### Crystals that contain phosphorus compared by band gaps

Calculations with PBEsol, run in Elk 10.4.9, supplied the band gaps of the 15 crystals that contain phosphorus collected in the table below. Before these calculations, the crystal structures had been relaxed with a different method, LDA. The mean atomic mass listed in the table is not a result of the calculations. It follows directly from the chemical formula.

| crystal | structure | mean atomic mass (u) | band gap (eV) |
|---|---|---|---|
| Al2InP3 | I-4m2 | 44 | 1.43 |
| B2PN | P-4m2 | 17 | 0.25 |
| GaP | wurtzite | 50 | 1.36 |
| LiZnP | half-Heusler | 34 | 1.09 |
| In2PN | P-4m2 | 69 | 0.00 |
| GaP | NiAs type | 50 | 0.00 |
| GaP | zinc blende | 50 | 1.40 |
| GaP | R-3m | 50 | 0.67 |
| AlGaSbP | P3m1 | 62 | 0.30 |
| ZnGeP2 | I-42d | 50 | 1.02 |
| Ga2PN | P-4m2 | 46 | 0.00 |
| Al2PN | P3m1 | 25 | 0.00 |
| Zn2SiGeP4 | I-4 | 44 | 0.99 |
| Al2PN | P-4m2 | 25 | 0.00 |
| In3AsP2 | P3m1 | 80 | 0.28 |

A mean band gap of 0.05 eV for the 5 crystals that contain nitrogen stands against 0.85 eV for all the others. Knowing the band gap of a crystal here says little about its mean atomic mass, as the two do not follow each other in any clear way. As a rule, PBEsol yields band gaps somewhat smaller than those obtained by measurement.